Each row is one of 20 point defects in crystals that contain silicon, with its calculated change in volume per atom and distance to the site's neighbours. The method was PBEsol, and the program was VASP 6.6.1.

| crystal | crystal structure | defect | change in volume (%) | mean distance to neighbours (Å) |
|---|---|---|---|---|
| Nb2MoSi6 | C222 | 12.5% Ta | 0.0 | 2.6741 |
| SiGeO4 | P-42_1m | 3.12% N | 0.4 | 1.8636 |
| Ni2PtIrSi4 | Pm | 12.5% Ge | 1.2 | 2.4540 |
| Si2N2O | Cmc2_1 | 25% Ga | 6.6 | 1.8794 |
| ZnSiN2 | R3m | Se-doped, −1.2% biaxial strain in the (0001) plane, cell of 28 atoms | 2.8 | 2.2266 |
| YNbSi2O8 | I-4 | N-doped, cell of 24 atoms | 0.8 | 1.7445 |
| Si2GeSn | P-4m2 | Ga-doped, +2% biaxial strain in the (001) plane, cell of 32 atoms | -0.9 | 2.4194 |
| TiSi2GeO8 | Pm | Al-doped, cell of 48 atoms | -0.2 | 1.8876 |
| Si | R-3 | 6.25% As | 1.1 | 2.4476 |
| WSiGe | I4mm | As-doped, cell of 27 atoms | 0.3 | 2.6766 |
| Si4GeC | Pm | Ga-doped, cell of 36 atoms | 0.8 | 2.0383 |
| SiGe3O8 | P2/m | 6.25% Cl | 10.6 | 2.3375 |
| SiO2 | P2_1 | Sb-doped, cell of 36 atoms | 2.2 | 1.9757 |
| SiC | Cm | Sb-doped, cell of 24 atoms | 3.4 | 2.0915 |
| CoSi | P2_13 | 6.25% Fe | 0.1 | 2.5107 |
| HfSiC2 | P3m1 | 8.33% P | 3.9 | 2.4257 |
| HfPdSi | Pnma | 25% As | 1.2 | 2.6839 |
| Ti3Si3N8 | P-6 | Ga-doped, cell of 28 atoms | -0.1 | 1.9043 |
| Si9Ge5 | Imm2 | 5.56% P | -0.6 | 2.3741 |
| Ti5Si3 | P6_3/mcm | Nb-doped, cell of 32 atoms | 0.6 | 2.6150 |

The change in volume per atom ranges from -0.9 % for Ga-doped Si2GeSn to 10.6 % for SiGe3O8 with 6.25% Cl. Here the change in volume per atom of a crystal does not help to predict its distance to the site's neighbours.